**Computed values for crystals that contain cobalt: elastic constants C11**

For 12 crystals that contain cobalt, we collect here the elastic constants C11 as calculated with MACE-MPA-0 using MACE. The mean atomic mass is not a calculated result but follows directly from the chemical formula.

<table>
<tr><th>crystal</th><th>structure</th><th>mean atomic mass (u)</th><th>C11 (GPa)</th></tr>
<tr><td>KAl9Co2</td><td>P6/mmm</td><td>33.32</td><td>121</td></tr>
<tr><td>Y2AlCoO6</td><td>P-6m2</td><td>35.97</td><td>209</td></tr>
<tr><td>CoNiW2</td><td>P4/mmm</td><td>121.33</td><td>240</td></tr>
<tr><td>Co2NiCu</td><td>P4/mmm</td><td>60.03</td><td>263</td></tr>
<tr><td>Co4PdSi10</td><td>I4/mmm</td><td>41.53</td><td>273</td></tr>
<tr><td>FeCo2Pt</td><td>P4/mmm</td><td>92.20</td><td>274</td></tr>
<tr><td>Co4AgPd3</td><td>R-3m</td><td>82.86</td><td>281</td></tr>
<tr><td>Fe4CoNi2Cu</td><td>P4/mmm</td><td>57.91</td><td>281</td></tr>
<tr><td>TiNbVCo9</td><td>P4mm</td><td>60.18</td><td>302</td></tr>
<tr><td>CoCu</td><td>NiAs type</td><td>61.24</td><td>307</td></tr>
<tr><td>CoPtW6</td><td>P4/mmm</td><td>169.63</td><td>312</td></tr>
<tr><td>CoPt</td><td>WC type</td><td>127.01</td><td>390</td></tr>
</table>

The mean atomic mass and the elastic constant C11 tend to rise together, with a higher mean atomic mass generally accompanied by a higher elastic constant C11. Not every crystal follows this pattern. Compare CoNiW2 and Fe4CoNi2Cu, whose mean atomic mass values are 121.33 u and 57.91 u, respectively. Although the mean atomic mass of CoNiW2 is higher, its elastic constant C11 (240 GPa) is lower than that of Fe4CoNi2Cu (281 GPa). Of all entries, CoPt shows the highest elastic constant C11, 390 GPa, and KAl9Co2 the lowest, 121 GPa. Whether each of these crystals can be made is not something calculations like these reveal. Some of them exist only on paper.